## Onset of strong absorption, median optical transition energy and extinction coefficient at 193 nm of crystals that contain tellurium

The onset of strong absorption, median optical transition energy and extinction coefficient at 193 nm in this table were calculated for 6 crystals that contain tellurium with r2SCAN (shifted to the HSE12 gap). The calculations were run in VASP 6.6.1.

\begin{tabular}{lrrrr}
\hline
crystal & structure & onset of absorption above 10 per μm (eV) & median optical transition energy (eV) & extinction coefficient at 193 nm \\
\hline
Cu2HgGeTeS3 & Cm & 2.076 & 4.9 & 1.728 \\
Ga2TeSeS & Cc & 3.473 & 6.3 & 1.827 \\
AlGa3Te2Se2S2 & P1 & 3.482 & 6.5 & 1.825 \\
AlGaTeSeS & Cc & 3.756 & 6.7 & 1.846 \\
Al2TeSeS & Cc & 3.949 & 6.8 & 1.950 \\
Al3GaTe2Se2S2 & P1 & 3.841 & 6.8 & 1.863 \\
\hline
\end{tabular}

The extinction coefficient at 193 nm ranges from 1.728 for Cu2HgGeTeS3 to 1.950 for Al2TeSeS. As a rule, though with some exceptions, the crystals with the higher onsets of strong absorption also have the higher extinction coefficients at 193 nm. For AlGa3Te2Se2S2 (onset of strong absorption 3.482 eV, extinction coefficient at 193 nm 1.825) and Ga2TeSeS (onset of strong absorption 3.473 eV, extinction coefficient at 193 nm 1.827), the tendency fails: the higher onset of strong absorption belongs to AlGa3Te2Se2S2, yet its extinction coefficient at 193 nm is lower.